The change in volume per atom and substitution energy given below for 6 niobium-doped crystals that contain indium come from calculations with PBEsol in the unnamed code.

| crystal | crystal structure | defect | change in volume (%) | substitution energy (eV) |
|---|---|---|---|---|
| InGaZnO4 | R3m | Nb-doped, cell of 28 atoms | 0.64 | -0.6 |
| InN | wurtzite | Nb-doped, cell of 36 atoms | 0.48 | -1.5 |
| Ti3In3Ir2 | P-62m | Nb-doped, cell of 24 atoms | 0.44 | 0.8 |
| Ti2In5 | P4/mbm | Nb-doped, cell of 28 atoms | 0.08 | 0.3 |
| CuInS2 | I-42d | Nb-doped, cell of 32 atoms | -0.72 | 0.6 |
| ScInCu | P6_3/mmc | Nb-doped, cell of 36 atoms | -0.88 | 1.2 |

The substitution energy is highest for Nb-doped ScInCu (1.2 eV) and lowest for Nb-doped InN (-1.5 eV). The substitution energy tends to run against the change in volume per atom, being lower for most crystals whose change in volume per atom is larger. Nb-doped InGaZnO4 and Nb-doped InN run against this tendency. Although the change in volume per atom of Nb-doped InGaZnO4 is larger, 0.64 % as against 0.48 %, its substitution energy (-0.6 eV) is higher than that of Nb-doped InN (-1.5 eV).